For 9 crystals of three elements I ran HSE06+BSE calculations in VASP 6.6.1. The table shows the resulting refractive indices at 589 nm with excitons. All geometries had been relaxed with r2SCAN+D3(BJ) before I ran these calculations. The mean atomic mass column comes straight from the chemical formula, not from the calculations.

```
crystal  structure  mean atomic mass (u)  refractive index at 589 nm, with excitons
LiC2N3        Cmcm                 12.16                                      1.851
ZnH6C2      P2_1/c                 10.61                                      1.885
AlH2N         P3m1                 10.75                                      1.959
GaH2N         P3m1                 21.44                                      2.028
AgC2N3        Cmcm                 28.99                                      2.133
ZrMo2O8       C2/m                 37.37                                      2.255
InH2N         P3m1                 32.71                                      2.259
CuC2N3        Cmcm                 21.60                                      2.435
AuC2N3        Cmcm                 43.84                                      2.551
```

Crystals with a higher refractive index at 589 nm with excitons mostly have a higher mean atomic mass as well, though not in every case. One case that doesn't fit is CuC2N3 compared with ZrMo2O8. The refractive index at 589 nm with excitons of CuC2N3 is 2.435 and that of ZrMo2O8 is 2.255, but the mean atomic mass of CuC2N3 (21.60 u) is lower than the 37.37 u of ZrMo2O8. In the series CuC2N3 2.435, AgC2N3 2.133, AuC2N3 2.551, where only one element changes down a group, the refractive index at 589 nm with excitons goes up at some steps and down at others.